**How crystals of space group Fddd compare in volume per atom, minimum optical phonon frequency and band gap**

The table below lists the volume per atom, minimum optical phonon frequency and band gap of 6 crystals of space group Fddd, all calculated with r2SCAN in VASP.

```
crystal  volume per atom (Å³)  min. optical phonon at Γ (cm⁻¹)  band gap (eV)
VSi2                     12.5                              208            0.0
ThOs2B2                  15.2                               58            0.0
TaSi2                    14.6                              151            0.0
In2Ru                    18.4                               42            0.0
Al2Ru                    13.7                              134            0.2
Ga2Ru                    14.0                               78            0.3
```

The table shows an opposing tendency: a larger volume per atom usually goes with a lower minimum optical phonon frequency. With a volume per atom of 14.6 Å³, TaSi2 outranks Al2Ru at 13.7 Å³. Its minimum optical phonon frequency, however, comes out higher: 151 cm⁻¹ for TaSi2 against 134 cm⁻¹ for Al2Ru. Each step down the group brings a larger value of the volume per atom: Al2Ru 13.7 Å³, Ga2Ru 14.0 Å³, In2Ru 18.4 Å³.